Using VASP at the PBE level, the density, net spin moment per atom and mean nearest-neighbour distance were computed for 6 crystals of space group P6_3/mmc, and the table below reports them.

| crystal | density (g/cm³) | net moment per atom (μB) | mean nearest-neighbour distance (Å) |
|---|---|---|---|
| Ni3W2Si | 12.875 | 0.00 | 2.47 |
| Cr2GeC | 6.989 | 0.09 | 2.14 |
| NaFeSn | 5.592 | 0.89 | 2.83 |
| Mn3Ge | 8.186 | 1.22 | 2.51 |
| CrSb | 5.612 | 1.53 | 2.69 |
| EuAgAs | 7.782 | 2.33 | 2.85 |

Of the crystals in the table, EuAgAs has the largest net spin moment per atom, at 2.33 μB, and Ni3W2Si the smallest net spin moment per atom, at 0.00 μB. Comparing the columns shows that a larger mean nearest-neighbour distance mostly accompanies a larger net spin moment per atom, even if the pattern has exceptions. One exception is Cr2GeC compared with Ni3W2Si. Although the net spin moment per atom of Cr2GeC is larger, at 0.09 μB against 0.00 μB, its mean nearest-neighbour distance of 2.14 Å is smaller than the 2.47 Å of Ni3W2Si.

PBE usually gives volumes slightly larger than measured, and so densities slightly too low.